## Crystals of space group Pm-3m that contain oxygen, band gap, maximum atomic spin moment and density from calculation

Calculations with PBE in VASP 6.6.1 give the band gap, maximum atomic spin moment and density of the 7 crystals of space group Pm-3m that contain oxygen shown in the table. Calculated with PBE, band gaps usually fall below the measured values.

| crystal | band gap (eV) | max. spin moment of an atom (μB) | density (g/cm³) |
|---|---|---|---|
| Eu3InO | 0.000 | 6.59 | 7.64 |
| Eu3GaO | 0.000 | 6.59 | 7.41 |
| Eu3FeO | 0.000 | 6.52 | 7.27 |
| MnCd3O4 | 0.000 | 4.47 | 7.21 |
| FeNi3O4 | 0.000 | 3.82 | 6.39 |
| Fe3NiO4 | 0.000 | 3.68 | 6.09 |
| Mg3NiO4 | 0.000 | 1.04 | 4.30 |

The density ranges from 4.30 g/cm³ for Mg3NiO4 to 7.64 g/cm³ for Eu3InO. Density and maximum atomic spin moment tend to rise together, a higher density mostly going with a larger maximum atomic spin moment.